**Results for crystals that contain zinc: mean nearest-neighbour distance, shear modulus and elastic constant C12**

Below are the mean nearest-neighbour distance, shear modulus and elastic constant C12 of 15 crystals that contain zinc, all calculated with PBEsol using the unnamed code.

```
crystal             mean nearest-neighbour distance (Å)  shear modulus (GPa)  C12 (GPa)
CaZn3Ga (I4mm)                                    2.621                   27      36.68
HfZn2SiO6 (R3)                                    1.860                  106     175.46
Zn2CdHgS4 (P3m1)                                  2.389                   23      51.09
ZnTe (R3m)                                        2.625                   24      36.74
Zn4TeSe2S (P3m1)                                  2.421                   28      45.91
ZrTiZn2O6 (R3)                                    1.952                   73     166.25
Zn2AlAgTe4 (I-42m)                                2.643                   21      40.68
Zn2GaPN4 (I-4)                                    1.787                  104     140.77
Ti3Zn (Cu3Au type)                                2.800                   58      89.75
ZnO (zinc blende)                                 1.970                   40     132.16
ZnIn2 (fluorite)                                  2.816                   13      39.14
MgZnO2 (P-4m2)                                    1.971                   42      69.61
ZnAl2SiAs4 (I-42m)                                2.398                   41      53.79
Zn4SeS3 (P3m1)                                    2.331                   33      56.99
Zn2TeSe (I-42d)                                   2.495                   26      45.68
```

Crystals with a larger mean nearest-neighbour distance mostly have a lower elastic constant C12. Against this trend, Ti3Zn has an elastic constant C12 of 89.75 GPa, which is higher than the 45.91 GPa of Zn4TeSe2S, although its mean nearest-neighbour distance of 2.800 Å is larger than the 2.421 Å of Zn4TeSe2S. In this set, ZnIn2 has the largest mean nearest-neighbour distance and Zn2GaPN4 the smallest mean nearest-neighbour distance, with values of 2.816 Å and 1.787 Å.